We calculated the lattice parameter a and effective electron mass of 8 crystals of space group Fm-3m that contain oxygen with PBE in ABINIT 10.8.3 and give the results in the table. The column for mean atomic mass is taken from the formula alone.

| crystal | mean atomic mass (u) | a (Å) | electron mass (mₑ) |
|---|---|---|---|
| Sr2GaSbO6 | 46.3 | 7.970 | 0.17 |
| Sr2AlSbO6 | 42.0 | 7.851 | 0.28 |
| ScPb2SbO6 | 67.7 | 8.183 | 0.31 |
| Mg2TaAlO6 | 35.3 | 7.620 | 0.31 |
| Sr2YSbO6 | 48.2 | 8.375 | 0.37 |
| ScPb2BiO6 | 76.4 | 8.363 | 0.46 |
| Ba2TiSnO6 | 53.7 | 8.187 | 0.47 |
| BaCaZr2O6 | 45.6 | 8.374 | 0.52 |

The largest lattice parameter a in the set belongs to Sr2YSbO6 at 8.375 Å, the smallest to Mg2TaAlO6 at 7.620 Å. On the whole, the effective electron mass rises with the lattice parameter a: where the lattice parameter a is larger, the effective electron mass tends to be larger too. This does not hold for Sr2GaSbO6 against Mg2TaAlO6. With 7.970 Å its lattice parameter a is larger than the 7.620 Å of Mg2TaAlO6, but its effective electron mass is smaller: 0.17 mₑ compared with 0.31 mₑ. The tendency also breaks for Sr2YSbO6 and Ba2TiSnO6. The lattice parameter a is larger for Sr2YSbO6 (8.375 Å) than for Ba2TiSnO6 (8.187 Å), yet the effective electron mass is smaller for Sr2YSbO6 (0.37 mₑ) than for Ba2TiSnO6 (0.47 mₑ). With a lattice parameter a of 8.375 Å for Sr2YSbO6 and 8.374 Å for BaCaZr2O6, the two are close in lattice parameter a. Their effective electron masses, 0.37 mₑ and 0.52 mₑ, are not.